Below are 8 point defects in crystals that contain silicon with their outward shift of the neighbours, maximum shift of a host atom and density of states near the Fermi level. The values come from calculations with PBEsol, run in GPAW 26.7.0.

| crystal | crystal structure | defect | mean outward shift of neighbours (Å) | max. shift of a host atom (Å) | DOS within 0.4 eV of the Fermi level (states/eV per atom) |
|---|---|---|---|---|---|
| Si2GeC | P3m1 | Ge vacancy (site 2 of 3), cell of 35 atoms | −0.6 | 1.6 | 0.2 |
| WSiC2 | P3m1 | Si-on-C antisite (next to 3 Si and 1 W), cell of 32 atoms | 0.3 | 0.7 | 0.4 |
| Si3Ge2C | P3m1 | Ge vacancy (site 1 of 2), cell of 23 atoms | −0.5 | 0.5 | 0.3 |
| MoSiC2 | P6_3mc | C vacancy (next to 3 Mo and 1 Si), cell of 31 atoms | 0.0 | 0.4 | 0.5 |
| Si2GeSn | P3m1 | Si-on-Sn antisite, cell of 36 atoms | −0.2 | 0.2 | 0.1 |
| MoSi4C5 | P3m1 | Mo vacancy, cell of 39 atoms | 0.1 | 0.2 | 0.2 |
| Si7Ge2C | Cm | Ge-on-Si antisite (site 5 of 7), cell of 30 atoms | 0.1 | 0.1 | 0.1 |
| CoNiSi4 | R-3m | Co-on-Si antisite (10-fold site), cell of 24 atoms | 0.0 | 0.0 | 0.4 |

Crystals that contain germanium, 4 of them, have a mean density of states near the Fermi level of 0.2 states/eV per atom. The remaining ones have a mean of 0.4 states/eV per atom. Sorting these crystals by maximum shift of a host atom gives no clear order in density of states near the Fermi level.